Crystals that contain arsenic: minimum direct gap, density and mean nearest-neighbour distance

The table below gives the minimum direct gap, density and mean nearest-neighbour distance of 8 crystals that contain arsenic, calculated with vdW-DF3-opt2 in Quantum ESPRESSO.

| crystal | structure | minimum direct gap (eV) | density (g/cm³) | mean nearest-neighbour distance (Å) |
|---|---|---|---|---|
| Al3Ga2InAs6 | P3m1 | 0.17 | 4.50 | 2.49 |
| ZnSiSbAs | I2_12_12_1 | 0.25 | 4.89 | 2.48 |
| Ge2As2O | Cmc2_1 | 0.71 | 4.91 | 2.09 |
| BaCaLi2As2 | P-3m1 | 0.88 | 4.08 | 2.81 |
| Ga4AsP3 | P-43m | 1.12 | 4.40 | 2.39 |
| KAs4IO6 | P6/mmm | 2.80 | 4.17 | 2.10 |
| KAs4BrO6 | P6/mmm | 3.02 | 3.94 | 2.09 |
| KAs4ClO6 | P6/mmm | 3.16 | 3.64 | 2.09 |

As a rule, the crystals with a larger minimum direct gap have a lower density, though the rule is not strict. A counterexample is Ge2As2O, which has a larger minimum direct gap than Al3Ga2InAs6 (0.71 eV against 0.17 eV) and still a density that is higher (4.91 g/cm³ against 4.50 g/cm³). The highest density in the table belongs to Ge2As2O, at 4.91 g/cm³, and the lowest to KAs4ClO6, at 3.64 g/cm³. The series KAs4ClO6 3.64 g/cm³, KAs4BrO6 3.94 g/cm³, KAs4IO6 4.17 g/cm³ swaps one element for its heavier neighbour in the same group, and the density rises throughout.